Table of maximum gap near the Fermi level and change in volume per atom for point defects in crystals that contain oxygen

The table lists maximum gap near the Fermi level and change in volume per atom for 10 point defects in crystals that contain oxygen. All values are calculated with PBEsol in the unnamed plane-wave code.

| crystal | crystal structure | defect | max. gap near the Fermi level (eV) | change in volume (%) |
|---|---|---|---|---|
| HfGeO4 | F-43m | In-doped, cell of 24 atoms | 3.8 | -7.35 |
| K2BrClO6 | R3m | Se-doped, cell of 40 atoms | 3.3 | -0.32 |
| AlGa3O6 | Cm | 4.17% N | 2.0 | 0.49 |
| MgV2O6 | C2/m | P-doped, cell of 54 atoms | 1.1 | 0.66 |
| Cu4SeO | P-43m | Br-doped, cell of 24 atoms | 0.8 | 1.13 |
| Hf2SiGeO8 | I-4m2 | 12.5% N | 3.2 | 1.79 |
| MgZn2O3 | Pmm2 | Y-doped, cell of 48 atoms | 1.2 | 2.31 |
| GaAgO2 | R-3m | Pb-doped, cell of 28 atoms | 1.2 | 2.32 |
| PbTiO3 | P4mm | As-doped, cell of 40 atoms | 0.8 | 2.60 |
| In2Si2O7 | Fd-3m | As-doped, cell of 44 atoms | 0.6 | 4.90 |

Change in volume per atom tends to fall as maximum gap near the Fermi level rises in this table. Against the trend, Pb-doped GaAgO2 has a larger maximum gap near the Fermi level than Br-doped Cu4SeO, 1.2 eV against 0.8 eV, while its change in volume per atom of 2.32 % is larger than the 1.13 % of Br-doped Cu4SeO. Change in volume per atom is largest for As-doped In2Si2O7 (4.90 %) and smallest for In-doped HfGeO4 (-7.35 %).